Crystals of space group P1: volume per atom, bulk modulus, Poisson's ratio and longitudinal speed of sound

For 10 crystals of space group P1, I calculated the volume per atom, bulk modulus, Poisson's ratio and longitudinal speed of sound with MACE-MPA-0 in MACE 0.3.16. The results are in the table below.

```
crystal         volume per atom (Å³)  bulk modulus (GPa)  Poisson's ratio  longitudinal speed of sound (km/s)
Rb3KSn2I12                      46.0                   8             0.38                                 1.7
ZrSiGeSnO8                      20.6                  13             0.16                                 3.1
PdPt3Bi3Sb5                     24.7                  88             0.33                                 3.5
Zn2CdSe2S                       24.5                  53             0.32                                 4.1
GaIn5As4N2                      23.1                  68             0.33                                 4.2
Ta5NbC2N                        13.9                 277             0.33                                 5.5
Co2Ni2SiGe3                     13.1                 150             0.30                                 5.6
Si3CO8                          14.7                  46             0.24                                 6.3
ScInSiGeO7                      12.7                 139             0.33                                 6.9
Zn3CdSi2Ge2O12                   9.4                 206             0.27                                 7.5
```

There is a general tendency for the longitudinal speed of sound to be lower where the volume per atom is larger. An exception can be seen in Zn2CdSe2S, whose volume per atom (24.5 Å³) is larger than that of ZrSiGeSnO8 (20.6 Å³), while its longitudinal speed of sound (4.1 km/s) is higher than that of ZrSiGeSnO8 (3.1 km/s). Of the crystals in the table, 5 contain silicon. Their mean longitudinal speed of sound is 5.9 km/s, while that of the others is 3.8 km/s. The longitudinal speed of sound ranges from 1.7 km/s for Rb3KSn2I12 to 7.5 km/s for Zn3CdSi2Ge2O12.